For 14 crystals that contain rubidium, the band gap, volume per atom and maximum zone-centre phonon frequency without LO shift below were calculated with PBEsol in VASP.

| crystal | structure | band gap (eV) | volume per atom (Å³) | max. phonon at Γ, no LO shift (cm⁻¹) |
|---|---|---|---|---|
| Rb4Br3Cl | Im-3m | 4.190 | 32.8 | 99.4 |
| Rb3Ag3As2 | R-3m | 1.295 | 29.0 | 237.6 |
| Rb2AgBiCl6 | Fm-3m | 1.572 | 29.9 | 281.9 |
| Rb2AgI3 | P-3m1 | 2.302 | 39.2 | 109.8 |
| Rb5NaSe3 | P-62m | 1.076 | 39.9 | 235.4 |
| RbYTiO4 | I4mm | 2.448 | 15.6 | 871.2 |
| CsRbSnI6 | F-43m | 0.000 | 42.4 | 158.3 |
| Rb2Cu2TeSe | P4mm | 0.327 | 26.2 | 147.3 |
| RbKS3 | Cmc2_1 | 1.312 | 27.5 | 455.8 |
| Rb2Te | antifluorite | 1.897 | 50.1 | 83.0 |
| Rb2CuAuO2 | C2/m | 1.159 | 25.1 | 606.9 |
| Rb2CdPbCl6 | P4/mmm | 0.937 | 31.7 | 266.5 |
| Rb2CdSe2O6 | R-3m | 3.787 | 17.1 | 790.3 |
| RbClO3 | R3m | 5.130 | 17.3 | 898.9 |

The volume per atom ranges from 15.6 Å³ for RbYTiO4 to 50.1 Å³ for Rb2Te. Crystals with a higher maximum zone-centre phonon frequency without LO shift mostly have a smaller volume per atom. The tendency does not hold for Rb2CdPbCl6 against Rb2Cu2TeSe. With a maximum zone-centre phonon frequency without LO shift of 266.5 cm⁻¹ against 147.3 cm⁻¹, Rb2CdPbCl6 still has a volume per atom of 31.7 Å³, which is larger than the 26.2 Å³ of Rb2Cu2TeSe.